Overview of Poisson's ratio and volume per atom in crystals of space group Cm that contain selenium

For 11 crystals of space group Cm that contain selenium, we calculated the Poisson's ratio and volume per atom with PET-OMat-S in UPET 0.3.1, and the results are collected below.

\begin{tabular}{lrr}
\hline
crystal & Poisson's ratio & volume per atom (Å³) \\
\hline
Nb3Te5Se & 0.2234 & 25.39 \\
PtSn3Se7S & 0.2403 & 26.74 \\
Ge2TeSe & 0.2498 & 26.25 \\
Ge5SnTe4Se2 & 0.2537 & 27.76 \\
Zn4Be2Te3Se3 & 0.2679 & 24.30 \\
MgMnTeSe & 0.2722 & 23.13 \\
Pb4Se3S5 & 0.2842 & 28.28 \\
Ru3Te5Se & 0.2864 & 23.38 \\
Mg6Se5S & 0.3493 & 26.29 \\
Cu6SeS5 & 0.3688 & 17.43 \\
MnCdSe2 & 0.3721 & 27.75 \\
\hline
\end{tabular}

Of all the entries, MnCdSe2 comes out with the highest Poisson's ratio (0.3721) and Nb3Te5Se with the lowest Poisson's ratio (0.2234). Knowing the volume per atom of a crystal in this table tells one little about its Poisson's ratio. Ge5SnTe4Se2 and MnCdSe2 have almost the same volume per atom (27.76 Å³ and 27.75 Å³), but their Poisson's ratio differs clearly: 0.2537 against 0.3721. Averaged over the 6 entries that contain tellurium, the Poisson's ratio comes to 0.2589, against 0.3229 for the remaining crystals.